# Crystals with the spinel structure compared by band gap and lattice parameter a

Calculations with PBE, run in GPAW 26.7.0, supplied the band gap and lattice parameter a of the 11 crystals with the spinel structure collected in the table below. The mean atomic mass shown alongside follows from the formula alone and is not a calculated result.

| crystal | band gap (eV) | mean atomic mass (u) | a (Å) |
|---|---|---|---|
| Lu2MgSe4 | 1.4 | 98.6 | 11.53 |
| Y2ZnSe4 | 0.3 | 79.9 | 11.51 |
| Mn2ZnTe4 | 0.0 | 98.0 | 11.49 |
| MgIn2S4 | 1.8 | 54.6 | 10.87 |
| ZnAl2Se4 | 1.4 | 62.2 | 10.69 |
| MgSc2S4 | 1.6 | 34.6 | 10.69 |
| Mn2ZnSe4 | 0.0 | 70.2 | 10.68 |
| LiMn2Se4 | 0.0 | 61.8 | 10.57 |
| Mn2ZnS4 | 0.0 | 43.4 | 9.80 |
| Ni2CuS4 | 0.0 | 44.2 | 9.60 |
| MgAl2O4 | 5.1 | 20.3 | 8.19 |

The largest lattice parameter a in the table belongs to Lu2MgSe4, at 11.53 Å, while MgAl2O4 sits at the other end with 8.19 Å. In most cases, the crystals with the larger lattice parameter a are also the ones with the higher mean atomic mass. The comparison between MgIn2S4 and Mn2ZnSe4 breaks the pattern. The lattice parameter a is 10.87 Å for MgIn2S4 and 10.68 Å for Mn2ZnSe4, but the mean atomic mass of MgIn2S4, 54.6 u, is lower than the 70.2 u found for Mn2ZnSe4. A mean lattice parameter a of 11.00 Å for the 5 crystals that contain selenium stands against 10.11 Å for all the others.